Films with (001) faces and their density of states near the Fermi level and work function

This section reports the density of states near the Fermi level and work function of 10 films with (001) faces. The values were computed at the LDA level using CP2K 2026.2. The crystal structures had been relaxed with PBEsol before these calculations.

| crystal | crystal structure | film | DOS within 0.2 eV of the Fermi level (states/eV per atom) | work function (eV) |
|---|---|---|---|---|
| FeGe(001) | P2_13 | 4.6 Å | 0.9 | 4.59 |
| V3Si4As2(001) | C222 | 12.9 Å | 0.6 | 4.70 |
| Y2Al3As2(001) | C2/m | 14.0 Å | 0.3 | 3.89 |
| CoCu2(001) | I4/mmm | 11.0 Å | 0.9 | 4.96 |
| Co3Se4(001) | C2/m | 10.6 Å | 0.9 | 5.03 |
| ZrN(001) | rock salt | 9.1 Å | 0.4 | 2.59 |
| TiN(001) | rock salt | 4.2 Å | 0.5 | 2.99 |
| LaMg2Ni(001) | Cmcm | 8.2 Å | 0.7 | 3.32 |
| Al2Cu(001) | P2/m | 6.5 Å | 0.4 | 4.48 |
| MgCu4P2(001) | – | 9 Å, Mg at the surface | 0.2 | 5.09 |

The density of states near the Fermi level and the work function appear to vary independently of each other within this set.